Mean nearest-neighbour distance, basal-plane phonon-limited resistivity at 300 K, electron mean free path at 300 K and electron–phonon coupling constant across crystals that contain gold

Here are 20 crystals that contain gold with their mean nearest-neighbour distance, basal-plane phonon-limited resistivity at 300 K, electron mean free path at 300 K and electron–phonon coupling constant. The values come from r2SCAN calculations run in the unnamed plane-wave code.

| crystal | mean nearest-neighbour distance (Å) | basal-plane phonon-limited resistivity at 300 K (μΩ cm) | electron mean free path at 300 K (nm) | electron–phonon coupling λ |
|---|---|---|---|---|
| BaAu5 (P6/mmm) | 2.9143 | 45.75 | 5.16 | 0.737 |
| AuPdSn4 (P4/mmm) | 2.8355 | 16.79 | 7.28 | 0.631 |
| InAu2Pd (P4/mmm) | 2.8846 | 11.97 | 8.05 | 0.489 |
| SrCuAuGe2 (I-4m2) | 2.7101 | 23.03 | 8.27 | 0.489 |
| InNiAu2 (I-4m2) | 2.8421 | 14.56 | 9.14 | 0.357 |
| InAgAu2 (P3m1) | 2.8711 | 15.76 | 9.49 | 0.544 |
| CoAuSn2 (P-3m1) | 2.6147 | 8.48 | 9.64 | 0.350 |
| AuPdSn2 (P-3m1) | 2.7669 | 10.96 | 9.65 | 0.480 |
| In2AuPd2 (P3m1) | 2.6859 | 9.29 | 10.24 | 0.425 |
| BaIn2AuGe (I4mm) | 2.8592 | 17.23 | 10.44 | 0.373 |
| InAu2Sn (P-6m2) | 2.8278 | 10.56 | 10.66 | 0.481 |
| InAuPd2 (P-3m1) | 2.7473 | 10.17 | 13.47 | 0.303 |
| BaAu2 (P6/mmm) | 3.0267 | 15.42 | 13.77 | 0.286 |
| KAu2 (P6/mmm) | 2.9538 | 8.44 | 18.93 | 0.263 |
| CsAu2 (P6/mmm) | 3.0589 | 9.93 | 18.98 | 0.194 |
| LuAu2 (I4/mmm) | 2.9394 | 8.97 | 19.80 | 0.184 |
| Au3Pt (P-6m2) | 2.8466 | 4.13 | 23.93 | 0.266 |
| NaAu2 (P6/mmm) | 2.8006 | 6.39 | 27.48 | 0.217 |
| Ag3Au (P6_3/mmc) | 2.8996 | 3.02 | 34.29 | 0.173 |
| Au3Pt (I4/mmm) | 2.8542 | 2.95 | 42.69 | 0.119 |

The basal-plane phonon-limited resistivity at 300 K runs from 2.95 μΩ cm for Au3Pt (I4/mmm) up to 45.75 μΩ cm for BaAu5. Crystals with a higher basal-plane phonon-limited resistivity at 300 K mostly have a shorter electron mean free path at 300 K, though not in every case. BaAu2 and CoAuSn2 go against this. BaAu2 has the higher basal-plane phonon-limited resistivity at 300 K of the two (15.42 μΩ cm against 8.48 μΩ cm), yet its electron mean free path at 300 K is longer: 13.77 nm against 9.64 nm. Splitting the table: 3 crystals contain barium, and their mean basal-plane phonon-limited resistivity at 300 K is 26.13 μΩ cm, against 10.32 μΩ cm for the remaining ones.